# Results for films that contain sulfur: electron affinity and band gap

For 6 films that contain sulfur, the electron affinity and band gap were calculated with optB88-vdW using SIESTA, and the results are gathered in the following table. The crystal structures used in these calculations had previously been relaxed with PBEsol.

| crystal | crystal structure | film | electron affinity (eV) | band gap (eV) |
|---|---|---|---|---|
| BaZnSO(100) | Cmcm | 9.8 Å | 2.046 | 2.257 |
| Sn2SeS(11-20) | R-3m | 8.3 Å | 3.846 | 0.801 |
| InBiS3(010) | P2_1/m | 5.8 Å | 4.359 | 1.121 |
| Sn2TeS(11-20) | R-3m | 8.5 Å | 3.924 | 0.699 |
| Pb2SeS(11-20) | P3m1 | 6.3 Å | 4.220 | 0.524 |
| SrCa4S5(11-20) | R-3m | 6.1 Å | 2.408 | 1.369 |

- Within this set, BaZnSO(100) has the largest band gap, at 2.257 eV, whereas Pb2SeS(11-20) has the smallest band gap, at 0.524 eV.
- Looking across the table, the band gap is mostly smaller where the electron affinity is larger, even if this does not hold for every pair of crystals.
- An exception can be seen in InBiS3(010) compared with Sn2TeS(11-20), since InBiS3(010) has a larger electron affinity (4.359 eV as opposed to 3.924 eV) but a larger band gap (1.121 eV as opposed to 0.699 eV).